Table of density of states near the Fermi level and defect formation energy for point defects in crystals that contain titanium

Listed below are the density of states near the Fermi level and defect formation energy of 12 point defects in crystals that contain titanium. All values were calculated with r2SCAN in GPAW.

```
crystal    crystal structure                                               defect  DOS within 0.4 eV of the Fermi level (states/eV per atom)  defect formation energy (eV)
TiC                 P6_3/mmc                         Ti vacancy, cell of 31 atoms                                                       0.23                           7.3
Ti2NbCN2                Amm2           Ti vacancy (site 1 of 4), cell of 23 atoms                                                       0.32                           4.1
ZrTi2N3                P-3m1  N vacancy (next to 3 Ti and 3 Zr), cell of 23 atoms                                                       0.41                           3.3
Hf2TiC3                P-3m1                     C interstitial, cell of 25 atoms                                                       0.17                           3.2
HfTi3Si8                Amm2           Ti vacancy (site 2 of 2), cell of 35 atoms                                                       0.25                           3.1
Ti4AlAsC2              P-6m2                         Al vacancy, cell of 31 atoms                                                       0.55                           2.9
TiFe2Sn              Heusler                  Sn-on-Ti antisite, cell of 32 atoms                                                       0.30                           2.9
TiTaAl6                 Cmmm                         Ti vacancy, cell of 31 atoms                                                       0.27                           2.4
HfTiMo2N2                 Pm                  Mo-on-Hf antisite, cell of 24 atoms                                                       0.50                           1.7
TiSi                    Cmmm                     H interstitial, cell of 33 atoms                                                       0.53                           0.7
Ti2AlCu                 Pmmm                  Ti-on-Cu antisite, cell of 32 atoms                                                       0.90                           0.6
TiH                rock salt                     H interstitial, cell of 55 atoms                                                       0.71                          −0.4
```

Where the density of states near the Fermi level is higher, the defect formation energy is mostly lower. The Ti vacancy in Ti2NbCN2 runs against this tendency: its density of states near the Fermi level is higher than that of the Ti vacancy in HfTi3Si8 (0.32 states/eV per atom vs. 0.25 states/eV per atom), but its defect formation energy is higher (4.1 eV vs. 3.1 eV). Averaged over the 3 crystals that contain aluminium, the density of states near the Fermi level is 0.57 states/eV per atom. The remaining crystals average 0.38 states/eV per atom.

Defect energies are for neutral defects, with atoms exchanged with the pure elements.